### Mean nearest-neighbour distance, formation energy, lattice parameter b and lattice parameter c of crystals of space group C222

Listed below are 7 crystals of space group C222 with their mean nearest-neighbour distance, formation energy, lattice parameter b and lattice parameter c, as obtained from SCAN calculations in VASP. It is not shown by calculations of this type that all of these crystals can be made. Some have so far only been described on paper.

```
crystal,mean nearest-neighbour distance (Å),formation energy (eV/atom),b (Å),c (Å)
Ti8SeC2S,2.1594,-0.5720,9.35,6.3851
Y2Sc5AlN8,2.2319,-1.9449,9.09,6.4812
Y2Sc5GaN8,2.2534,-1.8171,9.13,6.5064
Y2Sc5InN8,2.2582,-1.8339,9.23,6.5598
Ti2Al6Mo,2.6474,-0.1777,8.44,6.8951
Ti2TaAl6,2.6996,-0.1235,8.44,6.9747
Ti2NbAl6,2.7083,-0.1602,8.64,6.9973
```

At the upper end of the range of lattice parameter c lies Ti2NbAl6 with 6.9973 Å. At the lower end lies Ti8SeC2S with 6.3851 Å. Without a single exception, the ranking by lattice parameter c matches the ranking by mean nearest-neighbour distance. The series Y2Sc5AlN8 6.4812 Å, Y2Sc5GaN8 6.5064 Å, Y2Sc5InN8 6.5598 Å differs only in one element, taken from successive periods of the same group. The lattice parameter c becomes larger at every step.